# Calculated volume per atom, density and density of states near the Fermi level for crystals that contain zirconium

For 10 crystals that contain zirconium, the volume per atom, density and density of states near the Fermi level were calculated with r2SCAN+SOC using the unnamed plane-wave code, and the results are collected in the table below. Note the mean atomic mass column: it comes straight from the formula rather than from the calculations.

```
crystal     structure  volume per atom (Å³)  mean atomic mass (u)  density (g/cm³)  DOS within 0.2 eV of the Fermi level (states/eV per atom)
Zr3N           P6_322                18.309                  71.9            6.523                                                      0.528
Zr2Ni          I4/mcm                18.296                  80.4            7.295                                                      0.942
Zr3O             R-3c                17.990                  72.4            6.684                                                      0.376
ZrV2      cubic Laves                16.404                  64.4            6.516                                                      2.035
ZrHfN            Cmmm                15.732                  94.6            9.982                                                      0.412
Zr4CN2         I4/mmm                14.205                  57.8            6.762                                                      0.494
ZrNbW2N2         Amm2                13.531                  96.6           11.860                                                      0.553
ZrW2MoN2         Amm2                13.196                  97.1           12.224                                                      0.560
Zr2CN            Pnnm                12.573                  52.1            6.883                                                      0.314
ZrTiC2           R-3m                11.618                  40.8            5.828                                                      0.135
```

At the top of the range for density is ZrW2MoN2, with 12.224 g/cm³. At the bottom is ZrTiC2, with 5.828 g/cm³. On the whole, the density is higher where the mean atomic mass is higher.

The trend does not hold everywhere. Compare Zr3N and Zr2CN, with a mean atomic mass of 71.9 u and 52.1 u respectively. Although Zr3N has the higher mean atomic mass, its density of 6.523 g/cm³ is lower than the 6.883 g/cm³ found for Zr2CN. Why is Zr3N less dense than Zr2CN despite its heavier atoms? Its atoms occupy more room, 18.309 Å³ per atom compared with 12.573 Å³, and density is the mean atomic mass divided by the volume per atom. The mean density is 9.039 g/cm³ among the 6 crystals that contain nitrogen and 6.581 g/cm³ among the remainder.